For 10 crystals of space group P-4m2, I calculated the density and volume per atom with PBE in CP2K 2026.2, and the results are in the table below.

| crystal | density (g/cm³) | volume per atom (Å³) |
|---|---|---|
| Zr3WO8 | 7.27 | 11.1 |
| Zr2NbGeO8 | 5.78 | 11.4 |
| ReW7 | 18.95 | 16.1 |
| W7Mo | 17.66 | 16.3 |
| GaIn2BP4 | 4.29 | 21.0 |
| GeSn2C | 5.83 | 22.9 |
| TiSiGe2 | 3.84 | 23.9 |
| HfSiGe2 | 5.74 | 25.4 |
| ZrSiGe2 | 4.28 | 25.6 |
| MgMnSe2 | 3.72 | 26.5 |

Where the volume per atom is larger, the density tends to be lower. ReW7 doesn't follow this. Its volume per atom is larger than that of Zr3WO8 (16.1 Å³ against 11.1 Å³), yet its density, 18.95 g/cm³, is higher than the 7.27 g/cm³ of Zr3WO8. Mean atomic mass explains it: 184.14 u for ReW7 against 48.79 u for Zr3WO8. Divided by the volume per atom, that heavier mass still gives ReW7 the higher density, even though its atoms have more room. Likewise, W7Mo has a larger volume per atom than Zr2NbGeO8, 16.3 Å³ against 11.4 Å³, but a higher density, 17.66 g/cm³ against 5.78 g/cm³. The higher density of W7Mo comes entirely from mass. Its atoms average 172.85 u, while those of Zr2NbGeO8 average 39.66 u, and this difference outweighs the larger volume per atom of W7Mo.